## Crystals that contain boron: formation energy, minimum direct gap and density

This entry records formation energy, minimum direct gap and density for 13 crystals that contain boron. None of the values are measured: each comes from an r2SCAN calculation in the unnamed plane-wave code.

| crystal | structure | formation energy (eV/atom) | minimum direct gap (eV) | density (g/cm³) |
|---|---|---|---|---|
| Al5BP6 | Cm | -0.604 | 1.901 | 2.430 |
| AlBP2 | P3m1 | -0.289 | 1.566 | 2.587 |
| Al3BAsP3 | Pmm2 | -0.437 | 1.092 | 2.875 |
| NaMgBO3 | C2/c | -2.618 | 4.597 | 2.968 |
| AlB5As2P4 | Cm | -0.238 | 1.744 | 3.579 |
| Ga2B3As5 | R3m | -0.031 | 0.638 | 5.288 |
| In2BAs3 | Imm2 | -0.109 | 0.156 | 5.649 |
| B2SbAs | Pmm2 | 0.165 | 0.796 | 5.723 |
| Ga7BN8 | Pm | -0.644 | 2.660 | 6.008 |
| GaIn2BN4 | Pm | -0.117 | 0.870 | 6.314 |
| In3BN4 | P3m1 | 0.104 | 0.393 | 6.423 |
| TlCu2BSe4 | I-4 | -0.208 | 0.225 | 6.479 |
| AuBS2 | I-42d | -0.149 | 1.994 | 7.048 |

On the whole, crystals with a higher formation energy have a smaller minimum direct gap. The tendency is not without exceptions. AuBS2 goes against this: its formation energy is higher than that of Al3BAsP3 (-0.149 eV/atom against -0.437 eV/atom), yet its minimum direct gap is larger (1.994 eV against 1.092 eV). Mean minimum direct gap: 0.473 eV for the 3 crystals that contain indium, 1.721 eV for all the others.